## Mean nearest-neighbour distance and minimum direct gap of crystals of four elements: calculated values

For 17 crystals of four elements, the mean nearest-neighbour distance and minimum direct gap were computed with r2SCAN+D3(BJ) in VASP, and the results appear in the table. Unlike the other columns, the mean atomic mass required no calculation beyond the formula.

| crystal | structure | mean nearest-neighbour distance (Å) | mean atomic mass (u) | minimum direct gap (eV) |
|---|---|---|---|---|
| H4SeCN2 | P2_12_12 | 1.16 | 15.4 | 3.414 |
| Al2GaBN4 | Amm2 | 1.67 | 23.8 | 2.372 |
| GaB3AsN3 | Pmm2 | 1.56 | 27.4 | 1.164 |
| SeC2S2N2 | Pnma | 1.46 | 27.9 | 2.599 |
| MgGa2SiO6 | P-6m2 | 1.81 | 28.8 | 1.521 |
| TeH3CCl3 | P2_1/c | 1.75 | 31.1 | 3.413 |
| GeSnSe2S2 | C2/m | 2.51 | 68.9 | 0.769 |
| NaAgICl | P4/mmm | 2.91 | 73.3 | 3.459 |
| Mo4TeSe4S3 | P3m1 | 2.49 | 77.0 | 0.707 |
| Ga8Te3Se3S2 | Pm | 2.45 | 77.6 | 1.079 |
| CsKGe2Br6 | Pm | 2.69 | 79.7 | 3.507 |
| Mg2In2Te2Se3 | P-3m1 | 2.65 | 85.6 | 1.865 |
| Ga6In2Te3Se5 | P3m1 | 2.53 | 89.1 | 0.852 |
| AlGa2InSb4 | R3m | 2.67 | 96.0 | 0.348 |
| Cs3BiSbBr9 | P3m1 | 3.02 | 103.5 | 2.457 |
| Bi2As4Te8Se | Cm | 2.83 | 121.2 | 0.500 |
| BiSb3Te5Se | R3m | 3.02 | 129.1 | 0.300 |

Crystals with a higher mean atomic mass mostly had a larger mean nearest-neighbour distance as well. The tendency did not hold for Ga6In2Te3Se5 and NaAgICl. Although Ga6In2Te3Se5 had the higher mean atomic mass, 89.1 u against 73.3 u, its mean nearest-neighbour distance was smaller (2.53 Å against 2.91 Å).